Here are 19 crystals of space group P2, each with its transverse speed of sound and Young's modulus as calculated by MACE-MPA-0. The calculations were run in MACE.

| crystal | transverse speed of sound (km/s) | Young's modulus (GPa) |
|---|---|---|
| Si3SnO8 | 5.397 | 377.87 |
| TiNbMoSi6 | 5.229 | 356.50 |
| TiTaVSi6 | 4.800 | 336.19 |
| ZrTiV4Si12 | 5.183 | 304.49 |
| ZrMoSi4 | 4.421 | 273.45 |
| ZrHfCo3NiSi4 | 3.552 | 243.39 |
| NiCu3Ir4 | 2.386 | 242.25 |
| MgTa2SiO8 | 3.547 | 233.58 |
| Sc2TaNbO8 | 3.398 | 172.99 |
| LuTa2AlO8 | 2.768 | 170.64 |
| Y2TaNbO8 | 3.124 | 160.78 |
| CaHfTa2O8 | 2.679 | 146.96 |
| Li6BiSbO8 | 3.099 | 121.85 |
| HfTi2WO8 | 2.583 | 115.23 |
| Hf2TiTaO8 | 2.377 | 115.07 |
| HfTi2NbO8 | 2.582 | 98.66 |
| YScNb2O8 | 2.598 | 90.96 |
| Zr2TiSi3O12 | 2.637 | 53.46 |
| SiSnS4 | 1.488 | 17.73 |

Of all the crystals in the table, Si3SnO8 has the highest transverse speed of sound, at 5.397 km/s, and SiSnS4 has the lowest, at 1.488 km/s. There is a general tendency in the table for a higher Young's modulus to go along with a higher transverse speed of sound. One exception is NiCu3Ir4. Its Young's modulus of 242.25 GPa is higher than the 121.85 GPa of Li6BiSbO8, but its transverse speed of sound, at 2.386 km/s, is lower than that of Li6BiSbO8, at 3.099 km/s. These results say nothing about whether each crystal can be made in practice, and some of the crystals exist only as calculated structures.